## Crystals that contain oxygen: band gap, bulk modulus and shear modulus

Here we look at 10 crystals that contain oxygen. The table shows their band gap, bulk modulus and shear modulus. We calculated these values with PBEsol, using the unnamed plane-wave code. The column with the mean atomic mass needs no calculation. You can get it from the formula alone.

| crystal | structure | band gap (eV) | bulk modulus (GPa) | mean atomic mass (u) | shear modulus (GPa) |
|---|---|---|---|---|---|
| NaGaO2 | Pna2_1 | 2.9 | 78 | 31 | 32.86 |
| LaCrSbO | P4/nmm | 0.0 | 78 | 82 | 41.64 |
| Cd2SO | P4/mmm | 0.0 | 103 | 68 | 42.12 |
| SrPtTeO6 | P312 | 2.3 | 104 | 56 | 45.95 |
| Sc3CuO | Pm-3m | 0.0 | 113 | 43 | 67.59 |
| TaFePb2O6 | P4/mmm | 0.0 | 139 | 75 | 76.09 |
| LaAl2GaO6 | R3 | 3.9 | 189 | 36 | 90.35 |
| TiSnO4 | Pmmm | 1.8 | 209 | 38 | 98.66 |
| W2MoO9 | Cmmm | 0.3 | 181 | 51 | 113.83 |
| Mg2TaO3 | P-3m1 | 0.0 | 204 | 46 | 118.02 |

Now compare the mean atomic mass with the band gap. Crystals with a higher mean atomic mass mostly have a smaller band gap. This is a tendency, not a strict rule. Here is one exception. The mean atomic mass of SrPtTeO6 is 56 u, and that of Sc3CuO is 43 u. So SrPtTeO6 has the higher mean atomic mass. But the band gap of SrPtTeO6 is larger: 2.3 eV, compared with 0.0 eV for Sc3CuO.